# Point defects in crystals that contain fluorine compared by distance to the site's neighbours, maximum gap near the Fermi level, change in volume per atom and maximum atomic spin moment

For 7 point defects in crystals that contain fluorine we calculated the distance to the site's neighbours, maximum gap near the Fermi level, change in volume per atom and maximum atomic spin moment with PBEsol, running Quantum ESPRESSO, and the results are summarised below.

```
crystal   crystal structure                                            defect  mean distance to neighbours (Å)  max. gap near the Fermi level (eV)  change in volume (%)  max. spin moment of an atom (μB)
CsRbNiF6              F-43m                        Sr-doped, cell of 36 atoms                             2.78                               1.480                -4.447                             0.180
ZrVF6                 Fm-3m                        Ta-doped, cell of 32 atoms                             1.99                               0.384                -0.759                             2.058
CaHF           half-Heusler                         Y-doped, cell of 24 atoms                             2.30                               3.931                -0.016                             0.133
MgCdF4                 Cmmm  12.5% O, +1.5% biaxial strain in the (010) plane                             2.25                               2.347                 0.235                             0.818
SrCa3F8               Pm-3m                                           6.25% O                             2.62                               5.191                 0.488                             0.825
SrCdF4                 R-3m                         O-doped, cell of 24 atoms                             2.44                               3.308                 0.666                             0.760
Rb2MgF4              I4/mmm                        Na-doped, cell of 35 atoms                             2.24                               6.385                 3.488                             0.119
```

The maximum gap near the Fermi level generally follows the change in volume per atom: where one is larger, the other is usually larger. Compare Ta-doped ZrVF6 and Sr-doped CsRbNiF6: -0.759 % against -4.447 % for the change in volume per atom, but 0.384 eV against 1.480 eV for the maximum gap near the Fermi level, so the maximum gap near the Fermi level of Ta-doped ZrVF6 is smaller despite its larger change in volume per atom. The change in volume per atom ranges from -4.447 % for Sr-doped CsRbNiF6 to 3.488 % for Na-doped Rb2MgF4.